Using PBE as implemented in VASP 6.6.1, we computed the minimum direct gap, ionisation energy and electron affinity of 12 films that contain indium. The table below summarizes these values. The crystal structures used here had been relaxed beforehand with a different method, LDA.

```
crystal             crystal structure                     film  minimum direct gap (eV)  ionisation energy (eV)  electron affinity (eV)
InTlTe2(101)                   I4/mcm                    5.4 Å                      1.0                    4.85                   3.889
Y2Ga5In3N10(11-20)                  –    8 Å, Y at the surface                      1.3                    3.64                   2.379
Ga3InO6(100)                        –  12 Å, In at the surface                      2.3                    6.56                   4.238
GaInN2(11-20)                       –   8 Å, In at the surface                      0.8                    5.30                   4.485
InP(10-10)                   wurtzite                    3.6 Å                      1.8                    5.20                   3.380
Al2InSb3(11-20)                  P3m1                    8.8 Å                      1.1                    4.74                   4.029
AlIn2Sb3(11-20)                  P3m1                    9.0 Å                      1.2                    4.63                   3.906
In2O3(0001)                      R-3c                    4.8 Å                      1.3                    5.44                   4.157
InCuTe2(110)                    I-42d                    4.3 Å                      1.1                    4.73                   3.731
GaInSb2(11-20)                    R3m                    8.9 Å                      1.0                    4.52                   3.857
InN(10-10)                   wurtzite                   12.2 Å                      0.2                    4.98                   4.791
ScInN2(010)                      Pmmn                    9.0 Å                      2.0                    4.03                   2.503
```

As a rule, though not without exceptions, a higher ionisation energy goes along with a larger electron affinity in this set. Compare InP(10-10) with AlIn2Sb3(11-20). The ionisation energy is higher for InP(10-10) (5.20 eV against 4.63 eV), but the electron affinity of InP(10-10) is smaller (3.380 eV against 3.906 eV).